For 11 films with (11-20) faces, the band gap and electron affinity were calculated with PBE0@PBE. The calculations were done in GPAW. The table shows the results. A relaxation with PBEsol was done first. The calculations here use the resulting structures.

```
crystal	crystal structure	film	band gap (eV)	electron affinity (eV)
BeO(11-20)	wurtzite	8.1 Å	8.3	0.73
AlP(11-20)	wurtzite	9.7 Å	3.3	3.37
Zn3SeS2(11-20)	P3m1	5.8 Å	4.0	3.05
LaYO3(11-20)	P3m1	3.8 Å	5.0	0.91
ZnHgSeS(11-20)	R3m	8.1 Å	2.8	3.90
InBSbP(11-20)	P3m1	3.9 Å	2.1	3.70
CdSe(11-20)	wurtzite	4.3 Å	3.7	3.17
TlBiTeSe(11-20)	R3m	6.5 Å	1.3	3.73
GaAlN2(11-20)	P3m1	9.4 Å	4.3	2.75
Zn2TeS(11-20)	R3m	8.1 Å	3.5	2.88
Al2AsP(11-20)	R3m	9.9 Å	2.1	4.15
```

Most crystals with a larger electron affinity show a smaller band gap. This does not have to hold for every pair. Comparing ZnHgSeS(11-20) and InBSbP(11-20) shows an exception. The electron affinity is larger for ZnHgSeS(11-20) (3.90 eV) than for InBSbP(11-20) (3.70 eV). The band gap, however, is larger for ZnHgSeS(11-20) (2.8 eV) than for InBSbP(11-20) (2.1 eV).

Among these crystals, the band gap is largest for BeO(11-20), with 8.3 eV. It is smallest for TlBiTeSe(11-20), with 1.3 eV. A mean band gap of 2.5 eV is found for the 3 crystals that contain phosphorus. The remaining crystals give a mean of 4.1 eV.